# Poisson's ratio, volume per atom and elastic constant C12 of crystals with the cubic perovskite structure

For 20 crystals with the cubic perovskite structure, Poisson's ratio, volume per atom and elastic constant C12 were calculated with PBE using VASP and are tabulated below.

\begin{tabular}{lrrr}
\hline
crystal & Poisson's ratio & volume per atom (Å³) & C12 (GPa) \\
\hline
TaHgO3 & 0.347 & 13.2 & 119.37 \\
HfSnO3 & 0.288 & 14.1 & 88.26 \\
CaTaO3 & 0.358 & 13.0 & 85.80 \\
MgTaO3 & 0.404 & 12.8 & 101.18 \\
HfPbO3 & 0.277 & 14.3 & 89.05 \\
CsPbCl3 & 0.314 & 37.4 & 8.23 \\
KMnF3 & 0.314 & 15.3 & 40.44 \\
TlHgCl3 & 0.368 & 30.3 & 21.35 \\
GeSiO3 & 0.257 & 9.4 & 172.37 \\
BaZrO3 & 0.243 & 15.1 & 79.46 \\
SnSiO3 & 0.259 & 10.2 & 166.65 \\
SrPbO3 & 0.264 & 15.8 & 46.63 \\
BaRuO3 & 0.262 & 13.2 & 93.81 \\
SrNbO3 & 0.292 & 13.4 & 88.38 \\
SnPbO3 & 0.269 & 14.1 & 88.37 \\
KPdF3 & 0.369 & 15.9 & 45.47 \\
CsCaH3 & 0.177 & 19.8 & 10.95 \\
CsSrI3 & 0.299 & 54.4 & 4.42 \\
CsTlF3 & 0.333 & 22.0 & 26.77 \\
RbHgCl3 & 0.352 & 30.8 & 20.07 \\
\hline
\end{tabular}

- A higher elastic constant C12 tends to go with a smaller volume per atom, with some exceptions.
- HfPbO3 is an exception: its elastic constant C12 is higher than that of CaTaO3 (89.05 GPa against 85.80 GPa), yet its volume per atom is larger (14.3 Å³ against 13.0 Å³).
- At 54.4 Å³, the volume per atom of CsSrI3 is the largest volume per atom in the table. At 9.4 Å³, that of GeSiO3 is the smallest volume per atom.

Measured volumes are usually slightly smaller than those from PBE, so measured densities are slightly higher.